## Exciton binding energy and refractive index at 589 nm with excitons for a set of crystals of two elements

For 7 crystals of two elements, the exciton binding energy and refractive index at 589 nm with excitons were calculated with HSE06+BSE, using VASP 6.6.1, and are collected in the table that follows. All structures entered the calculations in the form obtained from an earlier relaxation with HSE06+D3. The column of mean atomic masses is derived from the formulas and not from the calculations.

```
crystal         binding energy of the lowest direct exciton (eV)  mean atomic mass (u)  refractive index at 589 nm, with excitons
H4C5 (P2_1/c)                                              1.352                  7.12                                      1.965
CO2 (Cmce)                                                 4.911                 14.67                                      1.496
CO2 (Pbcn)                                                 4.556                 14.67                                      1.492
AlS (P6_3/mmc)                                             0.459                 29.52                                      2.737
GeF4 (C2/c)                                                3.938                 29.72                                      1.430
GeS2 (P2_1/c)                                              0.947                 45.58                                      2.398
HgS (Pnma)                                                 0.367                116.33                                      2.826
```

On the whole, crystals with a higher refractive index at 589 nm with excitons have a smaller exciton binding energy. One exception is CO2 (Cmce). Its refractive index at 589 nm with excitons of 1.496 exceeds the 1.430 of GeF4, while its exciton binding energy, at 4.911 eV, is larger than that of GeF4, at 3.938 eV.

The refractive index at 589 nm with excitons ranges from 1.430 for GeF4 to 2.826 for HgS. For the 3 crystals that contain sulfur, the mean refractive index at 589 nm with excitons amounts to 2.654, compared with 1.596 for the remainder of the table.